## Single layers that contain chlorine: band gap and maximum atomic spin moment

The table below holds the band gap and maximum atomic spin moment for 11 single layers that contain chlorine. All values are computed with r2SCAN in VASP. The geometries were relaxed with PBEsol in a separate step before I ran these calculations.

```
crystal    band gap (eV)  max. spin moment of an atom (μB)
CrRuCl6            0.000                              2.88
VCrCl6             0.000                              2.95
TiCrCl6            0.351                              3.10
Cu2Br3Cl           0.360                              0.49
FeClO              0.407                              4.10
CrGaS2Cl2          0.783                              2.98
CuCl2              0.803                              0.55
CoBrCl             1.308                              2.58
NiBrCl             1.836                              1.52
NiCl2O8            3.054                              1.70
MnCdCl4            3.126                              4.52
```

The maximum atomic spin moment and the band gap do not follow each other in any clear way here. The mean band gap comes to 0.283 eV over the 4 crystals that contain chromium, and to 1.556 eV over all others.